Using VASP 6.6.1 with PBE, band gap, electron affinity and ionisation energy were computed for 10 films that contain silicon, and these values make up the table below. Structural relaxation was not part of these runs: it had been done before with LDA.

| crystal | crystal structure | film | band gap (eV) | electron affinity (eV) | ionisation energy (eV) |
|---|---|---|---|---|---|
| SiO2(001) | P4_12_12 | 6.9 Å | 3.72 | 4.2 | 7.9 |
| TiSiO4(010) | Cmmm | 6.2 Å | 1.49 | 6.2 | 7.7 |
| SiGe2Sn(11-20) | P3m1 | 8.2 Å, H-capped | 1.28 | 3.4 | 4.7 |
| SiC(10-10) | wurtzite | 8.0 Å, H-capped | 2.93 | 2.1 | 5.0 |
| Si2Ge3Sn(11-20) | P3m1 | 8.0 Å, H-capped | 1.16 | 3.3 | 4.5 |
| LiZrSiP(100) | P4/nmm | 3.5 Å | 0.38 | 3.4 | 3.7 |
| Sc2TiSiO7(010) | Cm | 12.9 Å | 3.90 | 2.3 | 6.2 |
| SiGe2C(11-20) | R3m | 3.5 Å | 0.71 | 4.1 | 4.8 |
| Ge2SiN4(010) | P2_1/m | 7.5 Å | 1.02 | 4.8 | 5.8 |
| SnSiO4(010) | Cmmm | 15.9 Å | 1.72 | 5.3 | 7.0 |

As a rule, though not without exceptions, a larger band gap goes together with a higher ionisation energy in this table. SiGe2Sn(11-20) runs against this trend. Its band gap is larger than that of Ge2SiN4(010) (1.28 eV against 1.02 eV), yet its ionisation energy is lower (4.7 eV against 5.8 eV).